### Computed density and mean nearest-neighbour distance for crystals of space group P6_3mc that contain tin

The following table holds density and mean nearest-neighbour distance of 12 crystals of space group P6_3mc that contain tin, as computed with SevenNet-0 in SevenNet. Unlike the other columns, the mean atomic mass is read off the formula rather than computed.

| crystal | density (g/cm³) | mean nearest-neighbour distance (Å) | mean atomic mass (u) |
|---|---|---|---|
| LuAuSn | 11.61 | 2.8573 | 164 |
| LaAuSn | 9.38 | 2.9635 | 152 |
| SnPb2C | 8.46 | 2.5627 | 136 |
| YAuSn | 9.29 | 2.8898 | 135 |
| MgAuSn | 8.23 | 2.8017 | 113 |
| SmCuSn | 8.08 | 2.8093 | 111 |
| YAgSn | 7.23 | 2.9111 | 105 |
| AgSnN | 7.82 | 2.3842 | 80 |
| SnC | 6.61 | 2.2005 | 65 |
| NaSnN | 4.78 | 2.3233 | 52 |
| Zn2Sn3O8 | 6.20 | 2.0606 | 47 |
| SnSiO4 | 2.55 | 1.6699 | 35 |

The mean nearest-neighbour distance is largest for LaAuSn (2.9635 Å) and smallest for SnSiO4 (1.6699 Å). We see a general tendency for a larger mean nearest-neighbour distance to go with a higher mean atomic mass.

Compare YAgSn with SnPb2C: the mean nearest-neighbour distance of YAgSn is larger (2.9111 Å against 2.5627 Å), and still its mean atomic mass is lower, at 105 u against 136 u. LuAuSn matches SmCuSn closely in mean nearest-neighbour distance (2.8573 Å against 2.8093 Å) but not in mean atomic mass, where it has 164 u against 111 u.